Bulk modulus and volume per atom of crystals that contain carbon

This table brings together 11 crystals that contain carbon and their bulk modulus and volume per atom. The numbers come from PBEsol calculations run in VASP. Keep in mind that these calculations say nothing about whether every crystal here can be made, and some are known only on paper.

```
crystal   structure  bulk modulus (GPa)  volume per atom (Å³)
TiV2CN2       P-6m2                 302                 8.971
LaYB4C4        P4/m                 178                10.685
ZrTiC2       P4/mmm                 243                11.433
ZrNbCN         P3m1                 285                11.507
HfTaC2       P4/mmm                 301                11.510
Hf2TaC2N       P3m1                 288                11.550
Si5C3         P-4m2                 165                12.135
Si3Ge2C3       Fmm2                 157                13.159
SnC       rock salt                 149                13.345
Si7C           Pmm2                 106                17.153
Na2Mg2CS       P4mm                  44                17.967
```

No crystal here goes above the bulk modulus of TiV2CN2, which is 302 GPa, or below that of Na2Mg2CS, which is 44 GPa. As a rule of thumb, the volume per atom tends to be smaller where the bulk modulus is higher. There are exceptions. HfTaC2 goes against this: its bulk modulus is higher than that of LaYB4C4 (301 GPa against 178 GPa), yet its volume per atom is larger (11.510 Å³ against 10.685 Å³).